The following table gives calculated values of surface energy and mean nearest-neighbour distance for 10 films with (010) faces. All calculations used PET-OMat-S and were run in UPET 0.3.1.

```
crystal	crystal structure	film	surface energy (J/m²)	mean nearest-neighbour distance (Å)
W3Si5Ge(010)	Fmm2	20.5 Å	2.019	2.5758
WMoSi4(010)	Cmmm	7.8 Å	2.186	2.5461
MgAl2Cu(010)	Cmcm	13.8 Å	0.943	2.5465
GaIn3N4(010)	Cm	5.2 Å	1.310	2.0189
CaAl2O4(010)	P2_1/m	7.5 Å	0.891	1.9495
NiSb2(010)	Pnnm	15.7 Å	0.722	2.5317
In5Sb2AsP2(010)	Cm	8.7 Å	0.407	2.6366
Ba2PdO3(010)	Immm	4.1 Å	0.635	2.1948
Pd2Pt4Ge3(010)	Amm2	5.8 Å	1.234	2.5190
CaLa5(010)	C2/m	3.8 Å	0.825	3.4955
```

The mean nearest-neighbour distance is largest for CaLa5(010) and smallest for CaAl2O4(010), at 3.4955 Å and 1.9495 Å respectively. The mean nearest-neighbour distance and the surface energy show no clear relation in this table. Compare WMoSi4(010) and NiSb2(010). Their mean nearest-neighbour distances are close (2.5461 Å and 2.5317 Å), while their surface energies are not (2.186 J/m² and 0.722 J/m²).